**Change in volume per atom and maximum gap near the Fermi level across point defects in crystals that contain sulfur**

Listed are 18 point defects in crystals that contain sulfur with their change in volume per atom and maximum gap near the Fermi level, as calculated with PBE in GPAW 26.7.0.

| crystal | crystal structure | defect | change in volume (%) | max. gap near the Fermi level (eV) |
|---|---|---|---|---|
| Li2AlInS4 | I-4 | Ga-doped, cell of 32 atoms | −1.5 | 2.92 |
| Li3PS4 | Fmm2 | Ge-doped, −0.75% biaxial strain in the (110) plane, cell of 32 atoms | 1.2 | 2.79 |
| Ba3SrS4 | Pm-3m | Rb-doped, cell of 32 atoms | 1.4 | 2.37 |
| Li2S | Immm | P-doped, +3.6% biaxial strain in the (110) plane, cell of 48 atoms | −0.3 | 2.32 |
| Li4SeS | R-3m | 14.3% As | 1.6 | 2.29 |
| Ga2CdS4 | I-4 | Si-doped, cell of 35 atoms | 1.0 | 2.00 |
| HfSnS4 | I-4 | Ga-doped, cell of 30 atoms | −2.1 | 1.53 |
| Cs2Na2TeS | P4mm | As-doped, cell of 24 atoms | 2.4 | 1.21 |
| LiYS2 | R-3m | 25% Ti | −5.0 | 1.21 |
| NaLi2PS4 | I-4 | As-doped, cell of 32 atoms | 1.1 | 0.94 |
| ZnCdSeS | Pmm2 | Al-doped, cell of 32 atoms | −0.1 | 0.92 |
| ZnCd2SeS2 | Imm2 | 10% In | 1.3 | 0.75 |
| In2S3 | R-3c | Mg-doped, cell of 30 atoms | −0.7 | 0.61 |
| NaS | P-62m | 8.33% Br | 0.9 | 0.56 |
| ZnCd3Se2S2 | Pm | Ga-doped, cell of 32 atoms | −0.1 | 0.56 |
| Zn4Te2SeS | P3m1 | B-doped, cell of 32 atoms | −1.7 | 0.53 |
| Na2LiSc3S6 | P2/m | Sb-doped, cell of 24 atoms | 2.6 | 0.44 |
| CdPb3S4 | Pmmm | 8.33% Sb | 0.2 | 0.26 |

The largest change in volume per atom is found for Sb-doped Na2LiSc3S6 and the smallest change in volume per atom for LiYS2 with 25% Ti, at 2.6 % and −5.0 %. The maximum gap near the Fermi level and the change in volume per atom show no clear relation in this table. Averaged over the 4 crystals that contain sodium, the change in volume per atom is 1.8 %. For the rest it is −0.3 %.